# Calculated maximum atomic spin moment and gap between filled and empty levels of point defects in crystals that contain boron

The table lists the maximum atomic spin moment and gap between filled and empty levels of 6 point defects in crystals that contain boron, calculated with TPSS in VASP. Geometries come from an earlier relaxation with PBEsol.

| crystal | crystal structure | defect | max. spin moment of an atom (μB) | gap between filled and empty levels (eV) |
|---|---|---|---|---|
| MgTiB2O6 | R-3 | Ti-on-Mg antisite, cell of 40 atoms | 0.79 | 0.000 |
| AlBN2 | P3m1 | Fe-doped, −1.6% biaxial strain in the (0001) plane, cell of 36 atoms | 3.48 | 0.839 |
| B2O3 | P3_121 | B interstitial, cell of 46 atoms | 0.26 | 1.272 |
| KBe2BO3F2 | R32 | As-doped, cell of 36 atoms | 0.38 | 1.131 |
| AlB3N4 | Amm2 | B vacancy (site 1 of 2), cell of 47 atoms | 0.49 | 0.378 |
| BN | Cmc2_1 | O-doped, +1.6% biaxial strain in the (11-20) plane, cell of 32 atoms | 0.40 | 0.438 |

A larger gap between filled and empty levels mostly goes with a smaller maximum atomic spin moment in this table. One case against the trend: for Fe-doped AlBN2 the gap between filled and empty levels is 0.839 eV and the maximum atomic spin moment is 3.48 μB, for the B vacancy in AlB3N4 the gap between filled and empty levels is 0.378 eV and the maximum atomic spin moment is 0.49 μB. The larger gap between filled and empty levels here comes with the larger maximum atomic spin moment. The largest maximum atomic spin moment belongs to Fe-doped AlBN2, at 3.48 μB. The smallest maximum atomic spin moment belongs to the B interstitial in B2O3, at 0.26 μB.